The table holds calculated volume per atom, density and band gap for 8 crystals that contain scandium. The method was vdW-DF-cx, and the program was VASP. The mean atomic mass was worked out from the formula. It is not a result of the calculations.

\begin{tabular}{lrrrrr}
\hline
crystal & structure & volume per atom (Å³) & mean atomic mass (u) & density (g/cm³) & band gap (eV) \\
\hline
ScCu3 & I4/mmm & 13.8 & 59 & 7.093 & 0.000 \\
Y2Sc2InN5 & C2/m & 12.8 & 45 & 5.860 & 0.740 \\
ScZn2Au & Heusler & 15.9 & 93 & 9.732 & 0.000 \\
Sc4AlInN6 & Cmmm & 11.1 & 34 & 5.056 & 0.388 \\
ScAuO2 & R-3m & 13.7 & 68 & 8.312 & 1.809 \\
ScAuTe2 & R-3m & 31.4 & 124 & 6.564 & 0.000 \\
ScSe & NiAs type & 20.1 & 62 & 5.114 & 0.000 \\
Sc2Al2InN5 & C2/m & 10.4 & 33 & 5.228 & 1.753 \\
\hline
\end{tabular}

Crystals with a larger band gap mostly have a smaller volume per atom. Compare ScAuO2 and Sc4AlInN6. The band gap is larger for ScAuO2, 1.809 eV against 0.388 eV. Still, the volume per atom of ScAuO2 is larger, 13.7 Å³ against 11.1 Å³.